## Calculated formation energy and net spin moment per atom of crystals that contain copper

Below are 11 crystals that contain copper with their formation energy and net spin moment per atom. All values are calculated, with PBE in VASP 6.6.1.

```
crystal,structure,formation energy (eV/atom),net moment per atom (μB)
Co2Cu,I4/mcm,0.39,1.1
V6Cu6B,Fd-3m,0.12,0.0
Cr3Cu6Au4,P6_3/mmc,0.11,0.0
Ti5Cr2Cu21,P-3m1,0.11,0.3
V4Ni8CuB2,I-42m,0.05,0.3
Zn8Fe3Cu2,I-42m,0.02,0.2
FeNiCuPd,Pmm2,0.02,1.0
Mg6Zn2Ni3Cu2,I-43m,-0.08,0.0
NiCu2SnS4,I-42m,-0.32,0.1
CeCuBi,half-Heusler,-0.39,0.3
NdCuO2,I4_1/amd,-2.02,0.7
```

In these data the net spin moment per atom shows no clear dependence on the formation energy.